Listed below are the mean nearest-neighbour distance, density, minimum optical phonon frequency and maximum zone-centre phonon frequency without LO shift of 6 crystals of space group I4/mmm that contain sulfur. None of the values is taken from experiment: each was calculated with PET-OMat-S, with UPET used for the runs.

```
crystal	mean nearest-neighbour distance (Å)	density (g/cm³)	min. optical phonon at Γ (cm⁻¹)	max. phonon at Γ, no LO shift (cm⁻¹)
Sc2AgS4	2.34	3.54	-160.0	395
Sc2TiS4Cl2	2.43	2.15	-51.6	375
In2AgS4	2.41	4.69	-90.0	323
Zn4PbS5	2.48	5.45	-146.8	303
BeCu2S2	2.49	4.58	-338.3	297
Sb2TeS2	2.88	5.58	-72.6	267
```

The highest density in the table is found for Sb2TeS2, at 5.58 g/cm³, and the lowest density for Sc2TiS4Cl2, at 2.15 g/cm³. Crystals with a higher maximum zone-centre phonon frequency without LO shift are generally found to have a lower density, although the trend is not followed in every case. Exceptions do occur. For Sc2AgS4, a maximum zone-centre phonon frequency without LO shift of 395 cm⁻¹ is found together with a density of 3.54 g/cm³, and for Sc2TiS4Cl2, a maximum zone-centre phonon frequency without LO shift of 375 cm⁻¹ together with a density of 2.15 g/cm³. Thus Sc2AgS4 has the higher maximum zone-centre phonon frequency without LO shift, but its density is higher. Imaginary phonon frequencies are listed in the table as negative numbers. Where one appears, the structure cannot be regarded as stable in the form considered.